Crystals that contain zirconium: minimum direct gaps

Listed are 8 crystals that contain zirconium together with their minimum direct gaps. The values were calculated in VASP 6.6.1 with G0W0@PBE. The crystal structures had been relaxed with PBEsol before these calculations were performed. While the other quantities are calculated, the mean atomic mass is fixed by the chemical formula.

| crystal | structure | mean atomic mass (u) | minimum direct gap (eV) |
|---|---|---|---|
| ZrO2 | fluorite | 41.1 | 5.2 |
| Zr3SiO8 | R-3m | 35.8 | 4.9 |
| ZrTiO4 | Pnc2 | 33.8 | 4.8 |
| BaZrHfPbO6 | Pmmm | 71.0 | 4.4 |
| ZrTiPb2O6 | Pmm2 | 64.9 | 3.7 |
| ZrCoAs | half-Heusler | 75.0 | 2.2 |
| ZrCoSb | half-Heusler | 90.6 | 2.0 |
| ZrCoBi | half-Heusler | 119.7 | 1.8 |

The mean atomic mass and the minimum direct gap tend to move in opposite directions: where the mean atomic mass is higher, the minimum direct gap is mostly smaller. One departure from this pattern concerns ZrO2 and ZrTiO4. The mean atomic mass of ZrO2 is higher (41.1 u against 33.8 u), while its minimum direct gap is larger (5.2 eV against 4.8 eV).

The minimum direct gap decreases monotonically through the series ZrCoAs 2.2 eV, ZrCoSb 2.0 eV, ZrCoBi 1.8 eV, in which one element descends its group. With 5.2 eV, ZrO2 shows the largest minimum direct gap of the set, while ZrCoBi, with 1.8 eV, shows the smallest. A mean minimum direct gap of 4.6 eV is found for the 5 entries that contain oxygen, compared with 2.0 eV for the rest of the table.